**Computed formation energy, volume per atom and minimum direct gap of crystals that contain titanium**

For 10 crystals that contain titanium, the formation energy, volume per atom and minimum direct gap were calculated with RPBE using SIESTA, and the results are collected in the table. Unlike the other columns, the mean atomic mass did not come from the calculations. It followed directly from the formula.

| crystal | structure | formation energy (eV/atom) | volume per atom (Å³) | mean atomic mass (u) | minimum direct gap (eV) |
|---|---|---|---|---|---|
| Hf3TiO8 | Cmmm | -3.116 | 10.8 | 59 | 1.6 |
| BaTi2PbO6 | P4/mmm | -2.641 | 13.1 | 54 | 1.9 |
| Ba3ZrTi2O9 | Cmmm | -3.120 | 14.1 | 50 | 2.1 |
| SrTi2PbO6 | P4/mmm | -2.670 | 12.7 | 49 | 1.9 |
| Sr2TiSnO6 | P4/mmm | -2.623 | 13.5 | 44 | 2.2 |
| ZrTiO4 | Pmc2_1 | -3.097 | 19.3 | 34 | 2.9 |
| Ti3GeO8 | P3 | -2.593 | 22.5 | 29 | 3.6 |
| TiO2 | P4_2/mnm | -2.938 | 10.9 | 27 | 1.8 |
| TiO2 | P6_222 | -2.996 | 20.3 | 27 | 3.4 |
| TiSi2O6 | C222 | -2.638 | 16.2 | 22 | 4.1 |

Across the table, the volume per atom was generally larger for crystals whose minimum direct gap was larger. TiSi2O6 did not follow this tendency. Its minimum direct gap was larger than that of TiO2 (P6_222) (4.1 eV against 3.4 eV), yet its volume per atom was smaller, at 16.2 Å³ against 20.3 Å³. Of the crystals in the table, TiSi2O6 had the largest minimum direct gap, at 4.1 eV, and Hf3TiO8 the smallest minimum direct gap, at 1.6 eV.